This table reports the band gaps of 10 crystals that contain silicon, calculated with LDA using GPAW. All crystal structures were relaxed beforehand with r2SCAN. The mean atomic mass is not a calculated result but follows directly from the chemical formula.

\begin{tabular}{lrrr}
\hline
crystal & structure & mean atomic mass (u) & band gap (eV) \\
\hline
TaWSi2Ge2 & Amm2 & 94 & 0.0 \\
Ni2Pt2SiGe3 & Pm & 94 & 0.0 \\
TiTaSi & P4/nmm & 86 & 0.0 \\
HfSi3Se8 & C2/m & 75 & 0.0 \\
CdCu2SiSe4 & Ama2 & 73 & 0.0 \\
Be2SiSnAs4 & I-4 & 58 & 0.6 \\
Zr3SiGe2N8 & Pm & 40 & 2.0 \\
SiGeO4 & Imm2 & 27 & 4.3 \\
KAlSiO4 & P6\_3 & 23 & 4.4 \\
SiO2 & P6\_222 & 20 & 5.5 \\
\hline
\end{tabular}

There is a general tendency for the band gap to be smaller where the mean atomic mass is higher. On average, crystals that contain oxygen (3 of them) show a band gap of 4.7 eV, and the others one of 0.4 eV.

From calculations of this kind alone, it is not clear that all of these crystals can be made, and some exist only on paper.